## Band gap, electron affinity and ionisation energy of films with (001) faces

The table lists the band gap, electron affinity and ionisation energy of 9 films with (001) faces. We calculate all values with optB88-vdW in SIESTA. The crystal structures come from an earlier relaxation with PBE.

| crystal | crystal structure | film | band gap (eV) | electron affinity (eV) | ionisation energy (eV) |
|---|---|---|---|---|---|
| KNa2I3(001) | – | 11 Å, Na at the surface | 3.46 | 2.5 | 6.0 |
| Cs2KI3(001) | – | 11 Å, Cs at the surface | 4.26 | 0.5 | 4.8 |
| ZnSnO3(001) | C2/m | 12.0 Å | 1.47 | 6.3 | 7.8 |
| HfTiO4(001) | C2/m | 13.0 Å | 3.00 | 5.4 | 8.4 |
| KI(001) | – | 11 Å, K at the surface | 4.11 | 1.4 | 5.5 |
| Rb2KI3(001) | – | 11 Å, Rb at the surface | 4.14 | 1.2 | 5.3 |
| ZrGeO4(001) | I4_1/a | 10.7 Å | 3.50 | 4.1 | 7.6 |
| ScN(001) | rock salt | 4.5 Å | 0.55 | 2.8 | 3.3 |
| BaWO4(001) | I4_1/a | 9.7 Å | 4.43 | 2.4 | 6.8 |

Of all the crystals here, ZnSnO3(001) shows the largest electron affinity, at 6.3 eV, while Cs2KI3(001) shows the smallest electron affinity, at 0.5 eV. As a rule, the table shows a smaller electron affinity for crystals whose band gap is larger. The trend breaks for HfTiO4(001) and ScN(001). Although the band gap of HfTiO4(001) is larger (3.00 eV, compared with 0.55 eV for ScN(001)), the electron affinity of HfTiO4(001) is larger (5.4 eV, compared with 2.8 eV).